Calculated volume per atom and band gap of crystals of space group P-4m2 that contain oxygen

In the following table, 8 crystals of space group P-4m2 that contain oxygen are compared by their volume per atom and band gap, each value calculated with PBEsol in VASP 6.6.1.

| crystal | volume per atom (Å³) | band gap (eV) |
|---|---|---|
| ZrNbSi2O8 | 9.856 | 0.0 |
| ZrTi2GeO8 | 10.063 | 1.8 |
| NbGe3O8 | 10.138 | 0.0 |
| ZrNbGe2O8 | 10.518 | 0.0 |
| Li3Ti8O16 | 10.803 | 0.0 |
| Li4Hf2SiGeO10 | 10.987 | 4.7 |
| ZrNbSn2O8 | 11.220 | 0.0 |
| NiAgO2 | 11.553 | 0.0 |

NiAgO2 has the largest volume per atom in the table, 11.553 Å³, and ZrNbSi2O8 the smallest volume per atom, 9.856 Å³. Judging from these values, band gap and volume per atom are not related in any evident manner.

These calculations leave open whether each crystal can be made. Several may exist only on paper.